## Mean nearest-neighbour distance, ionisation energy, band gap and electron affinity computed for films with (110) faces

The table lists mean nearest-neighbour distance, ionisation energy, band gap and electron affinity for 18 films with (110) faces, calculated with LDA in VASP.

```
crystal       crystal structure                     film  mean nearest-neighbour distance (Å)  ionisation energy (eV)  band gap (eV)  electron affinity (eV)
SiO2(110)              P4_12_12                   10.5 Å                                 1.60                   6.737           2.70                   4.041
Si2N2O(110)              Cmc2_1                   14.0 Å                                 1.65                   6.961           3.70                   3.264
TiO2(110)              I4_1/amd                    4.0 Å                                 1.82                   6.299           1.81                   4.487
Ta2O5(110)                 Cmmm                    7.3 Å                                 1.88                   6.918           2.69                   4.232
BP(110)             zinc blende                    6.4 Å                                 1.90                   5.900           0.47                   5.426
MgO(110)              rock salt                    8.8 Å                                 2.01                   4.931           2.13                   2.797
MgCd3O4(110)                  –  14 Å, Mg at the surface                                 2.07                   5.437           0.39                   5.048
MgZnO2(110)              P4/mmm                    8.4 Å                                 2.09                   4.751           1.36                   3.392
ScInN2(110)              P4/mmm                   11.3 Å                                 2.21                   4.083           0.16                   3.925
AlP(110)            zinc blende                    7.8 Å                                 2.32                   5.917           1.32                   4.599
ZnTe(110)           zinc blende                   10.6 Å                                 2.57                   5.285           1.66                   3.622
In2SbP(110)                   –    9 Å, P at the surface                                 2.61                   5.048           0.51                   4.538
CdTe(110)           zinc blende                   11.3 Å                                 2.75                   5.379           1.26                   4.121
InSb(110)           zinc blende                   11.4 Å                                 2.79                   4.705           0.51                   4.192
CaTe(110)             rock salt                    6.7 Å                                 3.06                   4.094           0.81                   3.280
BaSrTe2(110)                  –  10 Å, Sr at the surface                                 3.25                   4.532           1.51                   3.026
BaTe(110)                     –  10 Å, Ba at the surface                                 3.33                   4.225           1.41                   2.811
RbBr(110)             CsCl type                   11.2 Å                                 3.41                   5.437           3.69                   1.748
```

Of all entries, Si2N2O(110) has the highest ionisation energy, 6.961 eV, and ScInN2(110) the lowest, 4.083 eV. A larger mean nearest-neighbour distance is mostly accompanied by a lower ionisation energy. The tendency does not hold for RbBr(110) compared with ScInN2(110). Although the mean nearest-neighbour distance of RbBr(110) is larger (3.41 Å against 2.21 Å), its ionisation energy, 5.437 eV, is higher than the 4.083 eV of ScInN2(110). For the subset of 7 crystals that contain oxygen, the average ionisation energy is 6.005 eV. The complementary subset averages 4.964 eV.